## Computed minimum direct gap and ionisation energy for a set of films that contain selenium

For 14 films that contain selenium, the minimum direct gap and ionisation energy were calculated with PBE using Quantum ESPRESSO, and the results are collected in the table below.

```
crystal,crystal structure,film,minimum direct gap (eV),ionisation energy (eV)
Zn4CdSeS4(11-20),R3m,3.9 Å,2.626,6.13
Zn3Cd2SeS4(11-20),R3m,4.0 Å,2.417,6.07
Zn2TeSe(11-20),P3m1,8.4 Å,1.842,5.56
Cd5SeS4(11-20),R3m,8.5 Å,1.563,5.94
ZnSe(10-10),wurtzite,14.0 Å,1.537,5.67
In2Se3(100),Imm2,6.2 Å,1.463,5.75
Pb4SeS3(10-10),R-3m,4.9 Å,1.459,4.76
Pb3Se2S(11-20),P-3m1,8.7 Å,1.302,4.73
PbSe(110),rock salt,8.7 Å,1.211,4.71
La2Se2S(11-20),P-6m2,4.6 Å,1.135,4.62
NaSbSeS(11-20),R3m,10.2 Å,1.083,4.70
GaCuSeS(010),Cc,11.7 Å,0.979,5.20
CuSbSe2(010),Pnma,6.1 Å,0.879,4.95
SnPbTeSe(11-20),R3m,6.7 Å,0.775,4.48
```

As a rule, though not in every case, the ionisation energy is higher where the minimum direct gap is larger. Pb3Se2S(11-20) and GaCuSeS(010) go against this tendency. Pb3Se2S(11-20) has the larger minimum direct gap (1.302 eV against 0.979 eV), yet its ionisation energy is lower (4.73 eV against 5.20 eV). The comparison of PbSe(110) with CuSbSe2(010) also runs counter to the trend. With 1.211 eV, PbSe(110) has the larger minimum direct gap (the value for CuSbSe2(010) is 0.879 eV), but its ionisation energy of 4.71 eV is lower than the 4.95 eV obtained for CuSbSe2(010).